### Computed densities of states near the Fermi level for crystals of space group P6_3mc that contain carbon

Calculated densities of states near the Fermi level for 11 crystals of space group P6_3mc that contain carbon follow. Method: PBEsol, program: ABINIT. Unlike the other columns, mean atomic mass is fixed by the formula.

```json
[
  {"crystal": "ZrAlWC", "mean atomic mass (u)": 78.51, "DOS within 0.2 eV of the Fermi level (states/eV per atom)": 0.46},
  {"crystal": "TiTaC2", "mean atomic mass (u)": 63.21, "DOS within 0.2 eV of the Fermi level (states/eV per atom)": 0.44},
  {"crystal": "NbSiC2", "mean atomic mass (u)": 36.25, "DOS within 0.2 eV of the Fermi level (states/eV per atom)": 0.44},
  {"crystal": "MoC", "mean atomic mass (u)": 53.98, "DOS within 0.2 eV of the Fermi level (states/eV per atom)": 0.42},
  {"crystal": "TiAlWC", "mean atomic mass (u)": 67.67, "DOS within 0.2 eV of the Fermi level (states/eV per atom)": 0.42},
  {"crystal": "TaAlMoC", "mean atomic mass (u)": 78.97, "DOS within 0.2 eV of the Fermi level (states/eV per atom)": 0.41},
  {"crystal": "NbAlWC", "mean atomic mass (u)": 78.93, "DOS within 0.2 eV of the Fermi level (states/eV per atom)": 0.40},
  {"crystal": "TaSiC2", "mean atomic mass (u)": 58.26, "DOS within 0.2 eV of the Fermi level (states/eV per atom)": 0.36},
  {"crystal": "MoSiC2", "mean atomic mass (u)": 37.01, "DOS within 0.2 eV of the Fermi level (states/eV per atom)": 0.35},
  {"crystal": "TiTaAlC", "mean atomic mass (u)": 66.95, "DOS within 0.2 eV of the Fermi level (states/eV per atom)": 0.34},
  {"crystal": "ZrTaAlC", "mean atomic mass (u)": 77.79, "DOS within 0.2 eV of the Fermi level (states/eV per atom)": 0.32}
]
```

The table gives no clear connection between density of states near the Fermi level and mean atomic mass. ZrAlWC has the highest density of states near the Fermi level, 0.46 states/eV per atom. ZrTaAlC has the lowest, 0.32 states/eV per atom.